For 12 crystals of four elements, the shear modulus, longitudinal speed of sound and transverse speed of sound were calculated with PET-OMAD-S using UPET 0.3.1, and the results are gathered in the following table.

```
crystal       structure  shear modulus (GPa)  longitudinal speed of sound (km/s)  transverse speed of sound (km/s)
Tl2CdSnSb4           Cm                16.97                                3.04                             1.601
Ba2CuClO2          R-3m                13.50                                3.67                             1.716
In2AgAsSe2        I-4m2                17.25                                3.62                             1.738
ZnPbAsP      I2_12_12_1                21.59                                3.68                             1.847
MgZnCdSe3          P3m1                17.27                                3.97                             1.904
Li2Ga2Se3S           Cm                15.64                                3.82                             1.982
Al2Ga2InAs5         R3m                32.65                                4.72                             2.622
ZrHf3Ni4Sn4       P-43m                70.33                                4.67                             2.649
TaNb2Al2W3           C2                88.38                                5.00                             2.652
Ga4SbAs2P         I-42m                38.65                                4.70                             2.729
Al4SbAs2P         I-42m                36.05                                5.61                             3.160
TaW2CN2           P-6m2               207.25                                6.36                             3.627
```

- Of all the crystals listed, TaW2CN2 shows the highest transverse speed of sound (3.627 km/s), while the lowest transverse speed of sound belongs to Tl2CdSnSb4 (1.601 km/s).
- The longitudinal speed of sound and the transverse speed of sound broadly move together in this set, so that crystals with a higher longitudinal speed of sound mostly show a higher transverse speed of sound as well.
- Ba2CuClO2 runs against this tendency: its longitudinal speed of sound of 3.67 km/s is higher than that of In2AgAsSe2 (3.62 km/s), yet its transverse speed of sound, 1.716 km/s, is lower than the 1.738 km/s found for In2AgAsSe2.
- Taken as a group, the 3 crystals that contain selenium show a mean transverse speed of sound of 1.875 km/s, compared with 2.511 km/s for the others.